Data on effective electron mass, minimum direct gap, maximum zone-centre phonon frequency without LO shift and effective hole mass for crystals of three elements

Values of effective electron mass, minimum direct gap, maximum zone-centre phonon frequency without LO shift and effective hole mass are given for 8 crystals of three elements. All were calculated with LDA in CP2K 2026.2.

| crystal | electron mass (mₑ) | minimum direct gap (eV) | max. phonon at Γ, no LO shift (cm⁻¹) | hole mass (mₑ) |
|---|---|---|---|---|
| Si2SnC3 (I-4m2) | 0.279 | 1.90 | 814.30 | 0.5 |
| GeSnO3 (Amm2) | 0.384 | 2.76 | 706.64 | 1.4 |
| Al2GaN3 (Immm) | 0.376 | 2.73 | 662.35 | 0.7 |
| ScGaN2 (P3m1) | 0.222 | 2.38 | 631.91 | 2.2 |
| Al4As3P (P3m1) | 0.339 | 1.80 | 436.97 | 0.3 |
| Al3Sb2As (Imm2) | 0.353 | 1.16 | 350.01 | 0.2 |
| ZnPbSe2 (P3m1) | 0.323 | 1.16 | 228.46 | 0.4 |
| Zn4Te3Se (Pmm2) | 0.088 | 1.04 | 217.66 | 0.2 |

The maximum zone-centre phonon frequency without LO shift is highest for Si2SnC3 (814.30 cm⁻¹) and lowest for Zn4Te3Se (217.66 cm⁻¹). A higher maximum zone-centre phonon frequency without LO shift mostly goes with a larger minimum direct gap in this set. Against the trend, Si2SnC3, although its maximum zone-centre phonon frequency without LO shift (814.30 cm⁻¹) is higher than that of Al2GaN3 (662.35 cm⁻¹), has a minimum direct gap of 1.90 eV, which is smaller than the 2.73 eV of Al2GaN3.